## Table of effective electron mass, effective hole mass and formation energy for crystals of three elements

The table below lists the effective electron mass, effective hole mass and formation energy of 10 crystals of three elements, calculated with r2SCAN in GPAW. The column with the mean atomic mass is derived from the formula, not from the calculated results.

| crystal | electron mass (mₑ) | mean atomic mass (u) | hole mass (mₑ) | formation energy (eV/atom) |
|---|---|---|---|---|
| K5Br2Cl3 (C2/m) | 0.42 | 46 | 1.892 | -2.17 |
| TaSbO5 (Pmc2_1) | 0.49 | 55 | 1.886 | -2.23 |
| InAgBr4 (P2_1/c) | 0.56 | 90 | 1.300 | -0.92 |
| LiTlCl3 (Fm-3m) | 0.28 | 64 | 0.591 | -1.08 |
| CdSnTe2 (R3m) | 0.47 | 122 | 0.400 | -0.25 |
| Zn5SnTe6 (P3m1) | 0.69 | 101 | 0.357 | -0.45 |
| Tl2ICl (P4/mmm) | 0.39 | 143 | 0.340 | -0.96 |
| Ga3BP4 (P-43m) | 0.27 | 43 | 0.300 | -0.36 |
| Zn3Te2Se (Imm2) | 0.12 | 88 | 0.251 | -0.65 |
| AlGa4As5 (Imm2) | 0.07 | 68 | 0.153 | -0.49 |

- Where a crystal has a larger effective electron mass than another, its effective hole mass is in most cases larger as well.
- A counterexample is given by Zn5SnTe6 and K5Br2Cl3. Although Zn5SnTe6 has the larger effective electron mass (0.69 mₑ against 0.42 mₑ), a smaller effective hole mass is obtained for it (0.357 mₑ against 1.892 mₑ).
- The mean effective hole mass is 0.336 mₑ for the 3 crystals that contain tellurium and 0.923 mₑ for all others in the table.
- The smallest effective hole mass is obtained for AlGa4As5 (0.153 mₑ) and the largest effective hole mass for K5Br2Cl3 (1.892 mₑ).